Tabulated band gap on the k-point mesh and net spin moment per atom of crystals that contain manganese

For 10 crystals that contain manganese, the band gap on the k-point mesh and net spin moment per atom were calculated with PBE+U in VASP. The values are collected in the following table. Zero stands for any gap under 0.1 eV. Unlike the other columns, the mean atomic mass is obtained from the formula rather than from the calculations.

```
crystal       structure  gap on the k-point mesh (eV)  mean atomic mass (u)  net moment per atom (μB)
SrMnTlO4     P2_12_12_1                           1.5                  58.7                      0.29
Cs2KMn2F7        I4/mmm                           4.1                  45.6                      0.00
MnSnF4             C2/c                           3.4                  41.6                      0.00
SrMn2CoO6          C2/m                           0.0                  35.2                      0.70
Rb2MnCo3F12        R-3m                           0.3                  35.0                      0.33
Mn2Ni2OF6         Fd-3m                           2.6                  32.5                      0.00
Na2Mn2Ga2O7       P-3m1                           0.0                  31.3                      0.61
Mg3MnCr8O16          Cm                           2.9                  28.6                      0.18
V3MnFeO10          C2/m                           0.7                  28.2                      0.00
KMnSO4             Pnma                           1.4                  27.2                      0.00
```

Crystals with a larger band gap on the k-point mesh tend to have a smaller net spin moment per atom. The trend does not hold for Mg3MnCr8O16 and V3MnFeO10. Although the band gap on the k-point mesh of Mg3MnCr8O16 is larger, at 2.9 eV compared with 0.7 eV, its net spin moment per atom is larger: 0.18 μB against 0.00 μB.